For 7 crystals of space group P-6m2 that contain bromine, the elastic constant C33 and lattice parameter a were calculated with MACE-MPA-0 using MACE, and the results are collected in the table. Whether all of these crystals can be made was not settled by these calculations. Some of them exist only on paper.

```json
[
  {"crystal": "Ti2BrN", "C33 (GPa)": 294.2, "a (Å)": 3.084},
  {"crystal": "ScNbBr2N2", "C33 (GPa)": 121.5, "a (Å)": 3.529},
  {"crystal": "CaCdAsBr", "C33 (GPa)": 86.9, "a (Å)": 4.825},
  {"crystal": "Na3BrCl2", "C33 (GPa)": 57.4, "a (Å)": 4.028},
  {"crystal": "RbPb2AsBr2", "C33 (GPa)": 47.7, "a (Å)": 4.439},
  {"crystal": "Tl3BrCl2", "C33 (GPa)": 34.2, "a (Å)": 4.572},
  {"crystal": "Tl3I2Br", "C33 (GPa)": 26.2, "a (Å)": 4.853}
]
```

Crystals with a larger lattice parameter a mostly had a lower elastic constant C33. The tendency did not hold for CaCdAsBr and RbPb2AsBr2. Although the lattice parameter a of CaCdAsBr was larger (4.825 Å, compared with 4.439 Å), its elastic constant C33 came out higher (86.9 GPa, compared with 47.7 GPa). The highest elastic constant C33 in the table was found for Ti2BrN (294.2 GPa), the lowest elastic constant C33 for Tl3I2Br (26.2 GPa).